Table of effective electron masses for crystals of space group P1

Calculated effective electron masses of 17 crystals of space group P1 (r2SCAN, VASP 6.6.1). The formula alone gives the mean atomic mass. It is not a calculated result.

| crystal | electron mass (mₑ) | mean atomic mass (u) |
|---|---|---|
| CdHg5Te6 | 0.34 | 156.7 |
| CdHg5Se6 | 0.46 | 132.4 |
| Cs4Te3Se3 | 0.48 | 115.1 |
| CdHg5S6 | 0.46 | 109.0 |
| Cs4GeSnI7Cl5 | 0.48 | 99.4 |
| Si3SnSe7S | 1.26 | 65.7 |
| Al3GaTe2Se2S2 | 0.40 | 62.8 |
| Al4Cu4Te3SeS4 | 0.22 | 59.5 |
| Mg3ZnCd4O8 | 0.23 | 44.7 |
| Si14Ge4SnC | 0.28 | 40.7 |
| LuScSiGeO7 | 0.51 | 39.3 |
| Zn4SiGe3N8 | 0.24 | 38.7 |
| Si6Ge3Sn3N16 | 0.34 | 34.5 |
| Al5Ga3P4N4 | 0.43 | 32.8 |
| Si3GeSeN4O | 0.71 | 30.8 |
| TeH2O3 | 0.86 | 29.6 |
| Sc4AlGa2BN8 | 1.15 | 29.3 |

Of all entries, Si3SnSe7S has the largest effective electron mass and Al4Cu4Te3SeS4 the smallest effective electron mass, at 1.26 mₑ and 0.22 mₑ. These entries show no clear dependence of the mean atomic mass on the effective electron mass.